Listed below are the elastic constant C12, volume per atom and density of 10 elemental crystals, as calculated with MS2 in VASP.

```
crystal  structure  C12 (GPa)  volume per atom (Å³)  density (g/cm³)
Te          P3_121       5.36                32.715            6.477
Na             bcc      14.40                38.377            0.995
Nb             bcc     147.84                18.056            8.544
Mo             bcc     168.20                15.579           10.227
Au             fcc     171.27                16.880           19.377
Cu             fcc     172.60                11.126            9.484
V              bcc     176.13                13.143            6.436
Au             bcc     178.75                16.963           19.281
Pd             fcc     186.84                14.613           12.093
W              bcc     214.77                15.736           19.399
```

Values of the elastic constant C12 range from 5.36 GPa for Te to 214.77 GPa for W. In most cases, the elastic constant C12 is higher where the density is higher.

The tendency does not hold for Mo and V. With a density of 10.227 g/cm³, Mo exceeds V (6.436 g/cm³), but its elastic constant C12, 168.20 GPa, is lower than that of V, 176.13 GPa. Au (fcc) and Pd likewise run counter to the trend, since for Au (fcc) a higher density (19.377 g/cm³ versus 12.093 g/cm³) is accompanied by a lower elastic constant C12 (171.27 GPa versus 186.84 GPa). The elastic constant C12 of Te is 5.36 GPa, that of V is 176.13 GPa, although their densities are close, at 6.477 g/cm³ and 6.436 g/cm³.